### Computed ionisation energy, electron affinity and minimum direct gap: films that contain sulfur

Listed below are 10 films that contain sulfur together with their ionisation energy, electron affinity and minimum direct gap. All values were calculated with RPBE using GPAW. The crystal structures had been relaxed with PBE before these calculations.

| crystal | crystal structure | film | ionisation energy (eV) | electron affinity (eV) | minimum direct gap (eV) |
|---|---|---|---|---|---|
| Ti2SO3(100) | – | 9 Å, S at the surface | 6.2 | 6.0 | 0.233 |
| Cs3Na6B3S2O7(100) | – | 9 Å, S at the surface | 3.2 | 1.5 | 1.890 |
| ZnS(110) | zinc blende | 3.8 Å | 6.1 | 2.9 | 3.147 |
| InCuSeS(11-20) | R3m | 6.0 Å | 4.6 | 4.2 | 0.430 |
| Pb2SeS(11-20) | R-3m | 8.6 Å | 4.7 | 3.3 | 1.392 |
| PtS(101) | P4_2/mmc | 12.2 Å | 5.3 | 4.8 | 0.494 |
| BeS(110) | zinc blende | 8.6 Å | 6.4 | 1.7 | 4.939 |
| Zn2SeS(11-20) | P3m1 | 3.9 Å | 6.1 | 3.1 | 2.959 |
| Zn2CdS3(100) | I-4m2 | 7.9 Å | 5.9 | 3.8 | 2.088 |
| Ge3TeSeS(010) | Cm | 6.0 Å | 5.0 | 4.1 | 1.031 |

Crystals with a larger minimum direct gap tend to have a smaller electron affinity. ZnS(110) and Cs3Na6B3S2O7(100) go against this. Although the minimum direct gap of ZnS(110) (3.147 eV) is larger than that of Cs3Na6B3S2O7(100) (1.890 eV), a larger electron affinity is obtained for ZnS(110): 2.9 eV against 1.5 eV. The largest minimum direct gap in the table is found for BeS(110) (4.939 eV), the smallest for Ti2SO3(100) (0.233 eV).